Calculations with GFN1-xTB, carried out in tblite 0.8.0, provided the elastic constant C12, effective hole mass and elastic constant C11 of the 14 crystals that contain phosphorus given in the table.

```json
[
  {"crystal": "BP", "structure": "wurtzite", "C12 (GPa)": 77, "hole mass (mₑ)": 0.293, "C11 (GPa)": 360.80},
  {"crystal": "B2PN", "structure": "R3m", "C12 (GPa)": 84, "hole mass (mₑ)": 0.321, "C11 (GPa)": 412.34},
  {"crystal": "B2PN", "structure": "P3m1", "C12 (GPa)": 85, "hole mass (mₑ)": 0.366, "C11 (GPa)": 435.24},
  {"crystal": "B4SbP3", "structure": "P-43m", "C12 (GPa)": 90, "hole mass (mₑ)": 0.200, "C11 (GPa)": 266.70},
  {"crystal": "BP", "structure": "zinc blende", "C12 (GPa)": 92, "hole mass (mₑ)": 0.238, "C11 (GPa)": 304.51},
  {"crystal": "B4P3N", "structure": "P6_3mc", "C12 (GPa)": 97, "hole mass (mₑ)": 0.399, "C11 (GPa)": 430.63},
  {"crystal": "GaB4P2N3", "structure": "R3m", "C12 (GPa)": 128, "hole mass (mₑ)": 0.394, "C11 (GPa)": 314.15},
  {"crystal": "B3P2N", "structure": "P3m1", "C12 (GPa)": 128, "hole mass (mₑ)": 0.368, "C11 (GPa)": 392.54},
  {"crystal": "B2PN", "structure": "I-42d", "C12 (GPa)": 133, "hole mass (mₑ)": 1.393, "C11 (GPa)": 462.42},
  {"crystal": "B5P3N2", "structure": "R3m", "C12 (GPa)": 134, "hole mass (mₑ)": 0.318, "C11 (GPa)": 403.21},
  {"crystal": "B6PN5", "structure": "R3", "C12 (GPa)": 149, "hole mass (mₑ)": 1.333, "C11 (GPa)": 717.29},
  {"crystal": "BP", "structure": "P6_3/mmc", "C12 (GPa)": 160, "hole mass (mₑ)": 0.506, "C11 (GPa)": 414.58},
  {"crystal": "B4PN3", "structure": "P-43m", "C12 (GPa)": 170, "hole mass (mₑ)": 0.557, "C11 (GPa)": 538.32},
  {"crystal": "B6PN5", "structure": "R32", "C12 (GPa)": 245, "hole mass (mₑ)": 0.708, "C11 (GPa)": 763.68}
]
```

The effective hole mass is largest for B2PN (I-42d) (1.393 mₑ) and smallest for B4SbP3 (0.200 mₑ). In general, a larger effective hole mass is accompanied by a higher elastic constant C11. One deviation from the trend is found when GaB4P2N3 is compared with B2PN (R3m): with a larger effective hole mass (0.394 mₑ against 0.321 mₑ), GaB4P2N3 nevertheless has an elastic constant C11 that is lower (314.15 GPa against 412.34 GPa).